Overview of density and minimum optical phonon frequency in crystals of space group P4/mmm

This page collects the density and minimum optical phonon frequency of 16 crystals of space group P4/mmm, as calculated with r2SCAN in the unnamed code.

| crystal | density (g/cm³) | min. optical phonon at Γ (cm⁻¹) |
|---|---|---|
| YScAl2N4 | 4.564 | −287.67 |
| KLaHf2S6 | 4.992 | −94.48 |
| Sr2ScNbO6 | 5.104 | −161.92 |
| CaZr2SnO6 | 5.158 | −186.75 |
| Al4CoNi3 | 6.079 | 160.41 |
| GaInSe2 | 6.176 | 53.46 |
| LiGe2BiO6 | 7.220 | −220.03 |
| Al2RhMo | 7.415 | 77.53 |
| La2MgCdAg4 | 7.471 | −26.75 |
| LaLu2YO6 | 7.595 | −246.99 |
| HfTiGe2 | 8.235 | 91.95 |
| TaAl4W | 8.328 | 109.14 |
| FeNi | 8.521 | 211.59 |
| NiRu | 11.012 | 183.94 |
| FePt | 14.988 | 162.47 |
| PdPt | 16.638 | 145.11 |

A higher density tends to go with a higher minimum optical phonon frequency, although not in every case. One exception is LaLu2YO6 against Al4CoNi3: LaLu2YO6 has the higher density (7.595 g/cm³ against 6.079 g/cm³), yet its minimum optical phonon frequency is lower, at −246.99 cm⁻¹ compared with 160.41 cm⁻¹. The density is highest for PdPt and lowest for YScAl2N4, at 16.638 g/cm³ and 4.564 g/cm³ respectively.

In the table below, any negative phonon frequency should be read as an imaginary one. Such a mode shows that the structure is not stable as it stands.